**On the density of states near the Fermi level, mean nearest-neighbour distance and density of crystals that contain carbon**

We calculated the density of states near the Fermi level, mean nearest-neighbour distance and density of 16 crystals that contain carbon with PBE in SIESTA 5.4.2. The table reports the results. The column of mean atomic masses is taken from the formulas rather than computed.

| crystal | DOS within 0.2 eV of the Fermi level (states/eV per atom) | mean nearest-neighbour distance (Å) | mean atomic mass (u) | density (g/cm³) |
|---|---|---|---|---|
| Sn7C (P-43m) | 0.33 | 2.551 | 105 | 5.6 |
| Ti4GeSn2C (Pm) | 0.72 | 2.440 | 64 | 5.5 |
| Ti4Ta2CN (P-3m1) | 1.02 | 2.323 | 72 | 8.4 |
| Hf2CN (R-3m) | 0.23 | 2.298 | 96 | 13.0 |
| HfTaNbC3 (P3m1) | 0.27 | 2.256 | 81 | 11.6 |
| Hf2Ta3C5 (C2/m) | 0.27 | 2.252 | 96 | 13.6 |
| Ta3NbC4 (Cmmm) | 0.34 | 2.234 | 85 | 12.6 |
| Nb4CN3 (P-3m1) | 0.31 | 2.207 | 53 | 8.1 |
| TaNbCN (P3m1) | 0.52 | 2.199 | 75 | 11.2 |
| Hf2Mo3SiCN3 (Imm2) | 0.41 | 2.166 | 73 | 9.4 |
| Si7C (Pm) | 0.07 | 2.155 | 26 | 2.4 |
| Ti2Ta2CN3 (Pmm2) | 0.40 | 2.154 | 64 | 10.2 |
| Cu3SeC (Pmmm) | 0.75 | 2.105 | 56 | 6.6 |
| MgAlNi6C2 (P4/mmm) | 0.57 | 2.047 | 43 | 6.4 |
| Si3GeSnC3 (R3m) | 0.13 | 2.004 | 39 | 4.5 |
| Si3GeSnC3 (Pm) | 0.21 | 1.985 | 39 | 4.1 |

Crystals with a larger mean nearest-neighbour distance tend to have a higher mean atomic mass as well. One exception is Ti4GeSn2C. Its mean nearest-neighbour distance of 2.440 Å exceeds the 2.234 Å of Ta3NbC4, but its mean atomic mass (64 u) is lower than that of Ta3NbC4 (85 u). A further exception appears when Ti4Ta2CN is compared with Hf2Ta3C5. Here Ti4Ta2CN shows the larger mean nearest-neighbour distance (2.323 Å against 2.252 Å). Yet its mean atomic mass of 72 u is lower than the 96 u found for Hf2Ta3C5. Hf2Mo3SiCN3 and Si7C have nearly the same mean nearest-neighbour distance, 2.166 Å and 2.155 Å. Their mean atomic masses differ clearly, at 73 u and 26 u.